### Defect formation energy and density of states near the Fermi level of lithium interstitials

Below, 13 lithium interstitials are compared by their defect formation energy and density of states near the Fermi level. Every entry is a calculated result, obtained with PBE in VASP.

| crystal | crystal structure | defect | defect formation energy (eV) | DOS within 0.4 eV of the Fermi level (states/eV per atom) |
|---|---|---|---|---|
| Li | bcc | Li interstitial, cell of 55 atoms | 0.56 | 0.477 |
| TaSiC2 | P6_3mc | Li interstitial, cell of 33 atoms | 0.47 | 0.355 |
| SiGeSn2 | P3m1 | Li interstitial, cell of 37 atoms | -0.24 | 0.291 |
| AgSbTe2 | R-3m | Li interstitial, cell of 29 atoms | -0.64 | 0.247 |
| Ga4C | R-3m | Li interstitial, cell of 31 atoms | -1.01 | 0.244 |
| Ta2AsP | Imm2 | Li interstitial, cell of 37 atoms | 1.12 | 0.211 |
| Mg2CuAgSb2 | R3m | Li interstitial, cell of 25 atoms | -0.10 | 0.186 |
| ScAs | rock salt | Li interstitial, cell of 33 atoms | 0.54 | 0.170 |
| Sn | diamond | Li interstitial, cell of 33 atoms | -0.32 | 0.137 |
| GeSn | zinc blende | Li interstitial, cell of 33 atoms | -0.23 | 0.130 |
| Al3PN2 | P3m1 | Li interstitial, cell of 25 atoms | 0.51 | 0.126 |
| AlGaAsN | P3m1 | Li interstitial, cell of 33 atoms | -0.01 | 0.116 |
| Sc2CO | P-6m2 | Li interstitial, cell of 33 atoms | 0.52 | 0.111 |

There is no discernible relation between the defect formation energy and the density of states near the Fermi level in these data. The density of states near the Fermi level ranges from 0.111 states/eV per atom for the Li interstitial in Sc2CO to 0.477 states/eV per atom for the Li interstitial in Li. Only neutral defects are considered. The energies assume that atoms are exchanged with the pure elements.